Calculated with r2SCAN in VASP 6.6.1, the refractive index at 589 nm, refractive index at 193 nm and extinction coefficient at 589 nm of 13 crystals of four elements are collected in the table below.

| crystal | structure | refractive index at 589 nm | refractive index at 193 nm | extinction coefficient at 589 nm |
|---|---|---|---|---|
| Ba3AsPS8 | P3m1 | 2.5 | 2.29 | 0.01 |
| Mg3ZnSe2S2 | Cmm2 | 2.3 | 2.55 | 0.00 |
| Ba2ZrHfO6 | P4/mmm | 2.1 | 2.63 | 0.00 |
| Ba2HfTiO6 | Fm-3m | 2.3 | 2.95 | 0.00 |
| In4Cu4Se5S3 | Imm2 | 2.9 | 1.82 | 0.81 |
| CaAg2SiS4 | I222 | 2.7 | 2.25 | 0.03 |
| Li2GaInS4 | I-42m | 2.4 | 2.51 | 0.00 |
| Mg4ZnSnO6 | P-3m1 | 1.7 | 2.06 | 0.45 |
| Sr2SiGeO6 | P4/mmm | 2.0 | 2.11 | 0.00 |
| GaCd2AgO4 | Aem2 | 2.0 | 1.83 | 0.45 |
| Sr2ZrSnO6 | P4/mmm | 2.0 | 2.67 | 0.00 |
| GaCd2AgO4 | Ama2 | 2.0 | 1.87 | 0.37 |
| TiTaSn2O6 | Fm-3m | 2.1 | 1.82 | 0.13 |

The refractive index at 193 nm gives no clear indication of the refractive index at 589 nm here. Of the entries, 5 contain sulfur, and their mean refractive index at 589 nm is 2.6, compared with 2.0 for the remaining crystals. Among these crystals, In4Cu4Se5S3 has the highest refractive index at 589 nm, at 2.9, while Mg4ZnSnO6 has the lowest, at 1.7. In4Cu4Se5S3 and GaCd2AgO4 (Aem2) have nearly the same refractive index at 193 nm (1.82 and 1.83) but clearly different refractive indices at 589 nm: 2.9 and 2.0.